### Point defects in crystals that contain aluminium: maximum gap near the Fermi level and change in volume per atom

For 15 point defects in crystals that contain aluminium we compute the maximum gap near the Fermi level and change in volume per atom with HSE06, using the unnamed plane-wave code, and collect the results in the table below.

```
crystal,crystal structure,defect,max. gap near the Fermi level (eV),change in volume (%)
AlAs,zinc blende,6.25% Bi,1.8,2.08
Sr2TaAlO6,Fm-3m,"S-doped, cell of 40 atoms",4.6,4.06
CaAl2O4,P2_1/m,"Bi-doped, cell of 28 atoms",2.7,3.33
Al6C3N2,R-3m,"Zn-doped, cell of 44 atoms",0.8,0.56
Zn2AlCuTe4,I-42m,"In-doped, cell of 40 atoms",2.0,1.02
YAlO3,Pnma,4.17% P,3.4,4.47
ZnAlPS,R3m,"Ga-doped, cell of 64 atoms",2.7,0.25
Al6InSb7,R3m,3.57% Si,1.5,-0.93
NbAlO4,C2/m,"Sn-doped, cell of 36 atoms",3.9,3.31
AlBiO3,R3c,25% Sb,3.9,1.30
BaAl2O4,P6_322,25% Pb,2.2,8.54
AlAgTe2,I-42d,"Hg-doped, cell of 32 atoms",1.9,0.98
AlSiP3,Pnma,"As-doped, cell of 40 atoms",0.8,0.47
AlCdBiTe,R3m,"P-doped, cell of 28 atoms",0.6,-2.25
Al4In3As7,R3m,"P-doped, cell of 42 atoms",1.5,-0.52
```

For the maximum gap near the Fermi level, S-doped Sr2TaAlO6 marks the upper end of the table at 4.6 eV, and P-doped AlCdBiTe marks the lower end at 0.6 eV. A larger change in volume per atom tends to go with a larger maximum gap near the Fermi level in this table. Compare AlAs with 6.25% Bi with Ga-doped ZnAlPS. The change in volume per atom of AlAs with 6.25% Bi is larger (2.08 % against 0.25 %), while its maximum gap near the Fermi level is smaller (1.8 eV against 2.7 eV). Likewise, BaAl2O4 with 25% Pb reaches a larger change in volume per atom than AlBiO3 with 25% Sb (8.54 % versus 1.30 %) and still has a smaller maximum gap near the Fermi level, with 2.2 eV against 3.9 eV. The mean maximum gap near the Fermi level is 3.5 eV among the 6 crystals that contain oxygen and 1.5 eV among the others.